Using mBJ as implemented in VASP 6.6.1, we computed the minimum direct gaps of 9 crystals that contain gallium, and the table shows them side by side. The structures themselves come from an earlier relaxation with HSE06. Mean atomic masses are fixed by the formula alone and are not outputs of the calculations.

```
crystal            mean atomic mass (u)  minimum direct gap (eV)
Ga4InSb4P (I-4)                      91                    0.910
Ga2TeSe (Ima2)                       87                    0.353
GaCd2AuS4 (I-42m)                    77                    1.488
GaCd2AgS4 (I-42m)                    66                    2.284
GaInCu2S4 (I-42m)                    55                    0.884
Ga4C3 (R-3m)                         45                    1.743
InGaZnO4 (R3m)                       45                    2.935
Sc2GaInN4 (P4mm)                     41                    1.544
ZnGa2O4 (spinel)                     38                    4.682
```

No other crystal in the table reaches the minimum direct gap of ZnGa2O4, 4.682 eV, and none falls below that of Ga2TeSe, 0.353 eV. As a rule, though not without exceptions, the mean atomic mass is lower where the minimum direct gap is larger. One pair that goes against it is GaCd2AuS4 and GaInCu2S4. Although GaCd2AuS4 has the larger minimum direct gap, 1.488 eV compared with 0.884 eV, its mean atomic mass of 77 u is higher than the 55 u of GaInCu2S4. GaCd2AgS4 and Sc2GaInN4 also go against the trend: GaCd2AgS4 has the larger minimum direct gap, 2.284 eV against 1.544 eV, yet its mean atomic mass is higher than that of Sc2GaInN4, 66 u against 41 u.